Crystals of space group P-62m: minimum direct gaps

For 18 crystals of space group P-62m, the table gives minimum direct gaps. The values come from HSE06@PBE calculations run in GPAW. The calculations start from structures already relaxed with r2SCAN. The mean atomic mass follows directly from each formula and is not a result of the calculations.

```
crystal,mean atomic mass (u),minimum direct gap (eV)
Ca2H3NO6,16.10,5.447
Rb5AgTe3,102.00,1.828
K5NaTe3,66.81,1.763
Rb5NaSe3,76.36,1.881
Zn2SnF6,40.38,4.595
Y3CF5,41.52,2.269
Li5AgTe3,58.37,1.321
Mg2SnF6,31.26,5.457
Ca2AsH3O6,21.17,2.896
CaLiP,26.00,2.351
K5NaS3,34.96,2.342
K5NaSe3,50.60,1.980
RbO,50.73,3.878
NaCaP,31.35,2.217
Ca2PH3O6,17.51,3.425
Na5AgTe3,67.29,1.353
Cs5NaSe3,102.72,2.007
Y3CCl5,50.66,1.958
```

At the top of the range in minimum direct gap stands Mg2SnF6 with 5.457 eV. At the bottom stands Li5AgTe3 with 1.321 eV. Crystals with a higher mean atomic mass mostly have a smaller minimum direct gap. The trend does not hold for RbO and NaCaP. Although the mean atomic mass of RbO is higher (50.73 u versus 31.35 u), its minimum direct gap is larger (3.878 eV versus 2.217 eV). The tendency also fails for Cs5NaSe3 and Li5AgTe3. Although Cs5NaSe3 has the higher mean atomic mass of the two (102.72 u versus 58.37 u), its minimum direct gap is larger: 2.007 eV against 1.321 eV. For the 3 entries that contain fluorine, the mean minimum direct gap comes to 4.107 eV, while the rest come to 2.443 eV.

These results say nothing about whether every crystal here can be made. Some are known only on paper.